Volume per atom and density in a set of crystals of four elements

The following table covers 12 crystals of four elements. Their volume per atom and density are not measured values but results of MACE-MPA-0 calculations that I carried out with MACE. Unlike the other columns, the mean atomic mass was not calculated but derived from the formula of each crystal.

| crystal | mean atomic mass (u) | volume per atom (Å³) | density (g/cm³) |
|---|---|---|---|
| HfNb2Pb3O9 (Cmmm) | 75.3 | 14.1 | 8.877 |
| Gd3YCu2O8 (Amm2) | 58.3 | 13.0 | 7.471 |
| ZrHf2TiO8 (Pm) | 52.0 | 11.6 | 7.460 |
| Ba2HfNbO6 (R-3m) | 64.2 | 14.6 | 7.281 |
| ScMn2BiO6 (R3) | 46.0 | 12.3 | 6.208 |
| CdCu2SnO4 (P312) | 52.8 | 14.6 | 6.022 |
| La2Zr3ZnO10 (I-4m2) | 48.6 | 14.7 | 5.481 |
| BaSrTi2O6 (Pm) | 41.7 | 12.9 | 5.369 |
| ZrTi2NbSi8 (Amm2) | 42.0 | 15.1 | 4.633 |
| Ba2CdTeS6 (I4/m) | 70.7 | 27.1 | 4.330 |
| LaAlAsP (P3m1) | 67.9 | 28.4 | 3.973 |
| Na6IBrO2 (P4/mmm) | 37.7 | 21.1 | 2.969 |

As a tendency, the density and the volume per atom run in opposite directions: the crystals whose density is higher mostly have a volume per atom that is smaller. Compared with BaSrTi2O6, Ba2HfNbO6 has a higher density, 7.281 g/cm³ against 5.369 g/cm³. Its volume per atom, however, is larger: 14.6 Å³ for Ba2HfNbO6 and 12.9 Å³ for BaSrTi2O6. Ba2HfNbO6 is the denser of the two even though its volume per atom is larger. The reason is that its atoms are heavier on average, with a mean atomic mass of 64.2 u against 41.7 u for BaSrTi2O6. Of the crystals in the table, HfNb2Pb3O9 has the highest density (8.877 g/cm³) and Na6IBrO2 the lowest (2.969 g/cm³). The mean density is 7.873 g/cm³ for the 3 crystals that contain hafnium and 5.162 g/cm³ for the others.

Calculations of this kind do not show whether all of these crystals can be made, and some of them exist only on paper.